### Calculated substitution energy, maximum gap near the Fermi level and change in volume per atom of aluminium-doped crystals

The table lists the substitution energy, maximum gap near the Fermi level and change in volume per atom of 13 aluminium-doped crystals, as calculated at the PBEsol level with GPAW 26.7.0.

\begin{tabular}{lrrrrr}
\hline
crystal & crystal structure & defect & substitution energy (eV) & max. gap near the Fermi level (eV) & change in volume (\%) \\
\hline
SiC & P6\_3mc & Al-doped, +1\% biaxial strain in the (0001) plane, cell of 32 atoms & 1.740 & 1.97 & 0.6 \\
In2HgSe4 & I-4 & Al-doped, cell of 35 atoms & -0.648 & 0.59 & -0.1 \\
SiGe & zinc blende & Al-doped, cell of 32 atoms & 0.353 & 0.41 & 0.6 \\
Ge3Sn3N8 & R-3m & Al-doped, cell of 28 atoms & -1.852 & 0.76 & -2.5 \\
GeC & P3m1 & Al-doped, cell of 30 atoms & 0.268 & 1.71 & 0.2 \\
SnC & wurtzite & Al-doped, cell of 36 atoms & -0.542 & 1.11 & -1.4 \\
MgGa2SnAs4 & I-42m & Al-doped, cell of 32 atoms & -0.271 & 0.39 & 0.0 \\
Ge3N4 & I-43d & Al-doped, cell of 28 atoms & -1.233 & 1.76 & 0.3 \\
HfSiC2 & R3m & Al-doped, cell of 48 atoms & 0.698 & 0.67 & 0.4 \\
GaBAs2 & R3m & Al-doped, cell of 28 atoms & -0.159 & 0.30 & 0.0 \\
ZnCd5Se6 & R3 & Al-doped, cell of 24 atoms & 0.497 & 0.50 & -0.1 \\
MgGeP2 & I-42d & Al-doped, cell of 32 atoms & 0.082 & 1.31 & 0.1 \\
SiPbC2 & P-4m2 & Al-doped, cell of 32 atoms & -2.405 & 1.16 & -2.4 \\
\hline
\end{tabular}

- Where the change in volume per atom is larger, the substitution energy is mostly higher too.
- Not every pair fits. For Al-doped Ge3N4 the change in volume per atom is 0.3 % and the substitution energy is −1.233 eV. For Al-doped ZnCd5Se6 they are −0.1 % and 0.497 eV. The substitution energy of Al-doped Ge3N4 is lower, although its change in volume per atom is larger.
- A mean change in volume per atom of −1.3 % is obtained for the 3 crystals that contain tin, compared with 0.0 % for the rest.

All defects are neutral. Their energies are given for atoms exchanged with the pure elements.